### Computed distance to the site's neighbours, maximum gap near the Fermi level and change in volume per atom of point defects in crystals that contain zirconium

For 7 point defects in crystals that contain zirconium I calculated the distance to the site's neighbours, maximum gap near the Fermi level and change in volume per atom with r2SCAN, running the calculations in the unnamed code. The results are in the table that follows.

| crystal | crystal structure | defect | mean distance to neighbours (Å) | max. gap near the Fermi level (eV) | change in volume (%) |
|---|---|---|---|---|---|
| Zr2SN2 | P6_3/mmc | 12.5% As | 3.0217 | 0.779 | 0.8 |
| Mg2ZrO4 | I-42d | 12.5% N | 2.0547 | 1.891 | 2.5 |
| ZrSiO4 | I4_1/amd | W-doped, cell of 48 atoms | 2.1795 | 2.828 | -0.5 |
| ZrO2 | I4_1/amd | 25% F | 2.1946 | 3.262 | -0.4 |
| BaZrO3 | I4/mcm | Ta-doped, cell of 40 atoms | 2.0213 | 3.546 | -0.9 |
| BaSrZr2O6 | I-42m | Hf-doped, cell of 40 atoms | 2.0885 | 4.094 | -0.2 |
| Ba2ZrSnO6 | Fm-3m | Al-doped, cell of 40 atoms | 1.9905 | 4.644 | -1.7 |

The largest maximum gap near the Fermi level in the table belongs to Al-doped Ba2ZrSnO6, at 4.644 eV, and the smallest to Zr2SN2 with 12.5% As, at 0.779 eV. A larger maximum gap near the Fermi level usually goes with a smaller change in volume per atom here. Compare Hf-doped BaSrZr2O6 with W-doped ZrSiO4. Although Hf-doped BaSrZr2O6 has the larger maximum gap near the Fermi level, 4.094 eV against 2.828 eV, its change in volume per atom of -0.2 % is larger than that of W-doped ZrSiO4, -0.5 %. Of the crystals in the table, 3 contain barium. Their mean maximum gap near the Fermi level is 4.095 eV, while the others average 2.190 eV.